Summary of volume per atom, elastic constant C33 and density in crystals of space group R-3m that contain sulfur

For 9 crystals of space group R-3m that contain sulfur, volume per atom, elastic constant C33 and density were calculated with PET-OMat-S in UPET and are tabulated below.

| crystal | volume per atom (Å³) | C33 (GPa) | density (g/cm³) |
|---|---|---|---|
| CrCuS2 | 18.57 | 263.57 | 4.0 |
| LiTiS2 | 16.06 | 118.20 | 3.1 |
| FeNi2Bi3S8 | 21.26 | 105.07 | 5.9 |
| ScTlS2 | 23.60 | 98.26 | 5.5 |
| ZnPb3S4 | 24.17 | 90.49 | 7.0 |
| CdPb3S4 | 25.40 | 82.89 | 7.0 |
| Ge5Se3S2 | 21.67 | 81.42 | 5.1 |
| HgPb3S4 | 25.63 | 76.69 | 7.7 |
| In2TeS | 26.95 | 54.29 | 6.0 |

Broadly, a crystal with a larger volume per atom also has a higher density. An exception: In2TeS has the larger volume per atom (26.95 Å³ against 24.17 Å³ for ZnPb3S4) but a lower density (6.0 g/cm³ against 7.0 g/cm³). Density is mean atomic mass over volume per atom. For masses in u and volumes in Å³, the factor 1.6605 converts the result to g/cm³. The 3 crystals that contain lead have a mean density of 7.2 g/cm³, the others one of 4.9 g/cm³. Values of density run from 3.1 g/cm³ (LiTiS2) up to 7.7 g/cm³ (HgPb3S4).